Crystals of four elements: elastic constant C11, transverse speed of sound and formation energy

Here we compare elastic constant C11, transverse speed of sound and formation energy for 15 crystals of four elements. The values come from calculations with PET-OMat-S, run in UPET.

| crystal | C11 (GPa) | transverse speed of sound (km/s) | formation energy (eV/atom) |
|---|---|---|---|
| Mg2HgTe2S (P3m1) | 61 | 1.74 | -0.7427 |
| TiCrWN3 (P-3m1) | 436 | 3.05 | -0.7172 |
| ZnPbSeS (R3m) | 64 | 1.53 | -0.5624 |
| LuZnInNi (F-43m) | 113 | 1.85 | -0.3380 |
| Hf3Ti3Al6C10 (P-3m1) | 404 | 4.77 | -0.5635 |
| CaMgGeSe3 (P-6) | 67 | 1.97 | -0.8902 |
| Zn2AuPdGe2 (R3m) | 105 | 1.04 | -0.1864 |
| TiWMoC2 (R3m) | 400 | 3.45 | -0.2820 |
| FeCo3Si3Ge (R3) | 331 | 3.81 | -0.4652 |
| Ga3InAs2N2 (P3m1) | 88 | 1.98 | 0.0095 |
| MgZn2HgS4 (P3m1) | 89 | 2.28 | -0.7677 |
| Ti2Al12WMo (P4/mmm) | 183 | 4.10 | -0.3140 |
| MnFeNi3Cu3 (P-4m2) | 196 | 2.72 | 0.0203 |
| In8Ni2AgAu (P422) | 93 | 1.25 | -0.0728 |
| ZrWMo2N4 (P-3m1) | 498 | 4.46 | -0.6250 |

In most cases, the transverse speed of sound is higher when the elastic constant C11 is higher. This is a tendency, not a law. Not every crystal fits. Zn2AuPdGe2 has a higher elastic constant C11 than CaMgGeSe3 (105 GPa against 67 GPa), but a lower transverse speed of sound (1.04 km/s against 1.97 km/s). Look also at TiCrWN3 and Ti2Al12WMo. With 436 GPa, TiCrWN3 has the higher elastic constant C11 of the two, while Ti2Al12WMo has 183 GPa. In transverse speed of sound, though, TiCrWN3 comes out lower, with 3.05 km/s against 4.10 km/s for Ti2Al12WMo. A mean elastic constant C11 of 379 GPa holds for the 4 crystals that contain tungsten. The remaining crystals average 146 GPa.

Not all of these crystals may be possible to make. The calculations do not settle this, and some exist only on paper.